Each of the 14 point defects in crystals that contain antimony below was calculated with PET-OMat-S in UPET 0.3.1, and the table gives the resulting defect formation energy and outward shift of the neighbours.

| crystal | crystal structure | defect | defect formation energy (eV) | mean outward shift of neighbours (Å) |
|---|---|---|---|---|
| In4Sb3As | P-43m | In vacancy, cell of 31 atoms | 2.2 | −0.42 |
| Al2Ga2InSb5 | R3m | Sb vacancy (next to 1 Al and 3 In), cell of 29 atoms | 1.8 | −0.34 |
| Ga3In3SbAs5 | P3m1 | As vacancy (site 2 of 5), cell of 47 atoms | 2.6 | −0.14 |
| Al3InSb4 | P-43m | Al-on-Sb antisite, cell of 32 atoms | 2.0 | −0.12 |
| Al2Ga3Sb5 | Cm | Sb vacancy (site 3 of 5), cell of 29 atoms | 2.7 | −0.09 |
| Ga2SbAs | P3m1 | Ga-on-As antisite, cell of 36 atoms | 1.3 | −0.04 |
| SnSb2Te4 | – | Sb-on-Sn antisite, sheet, cell of 28 atoms | 0.7 | −0.03 |
| Al4GaInSb6 | P3m1 | In-on-Sb antisite (site 1 of 6), cell of 36 atoms | 1.9 | 0.01 |
| Ga2SbP | P-4m2 | P-on-Ga antisite, cell of 32 atoms | 1.7 | 0.02 |
| Mg2GaIr4Sb | R-3m | Mg-on-Sb antisite, cell of 32 atoms | −1.6 | 0.02 |
| Nb3Sb | Pm-3n | Sb-on-Nb antisite, cell of 32 atoms | 1.0 | 0.04 |
| PbSb2O6 | P-31m | Pb-on-Sb antisite, cell of 27 atoms | 3.5 | 0.17 |
| NiSbSe | P2_13 | Se-on-Ni antisite, cell of 24 atoms | 1.7 | 0.24 |
| RuSb2 | Pnnm | Sb-on-Ru antisite, +0.8% biaxial strain in the (001) plane, cell of 24 atoms | 2.8 | 0.25 |

The outward shift of the neighbours is largest for the Sb-on-Ru antisite in RuSb2 (0.25 Å) and smallest for the In vacancy in In4Sb3As (−0.42 Å). Knowing the outward shift of the neighbours of a crystal in this set says little about its defect formation energy.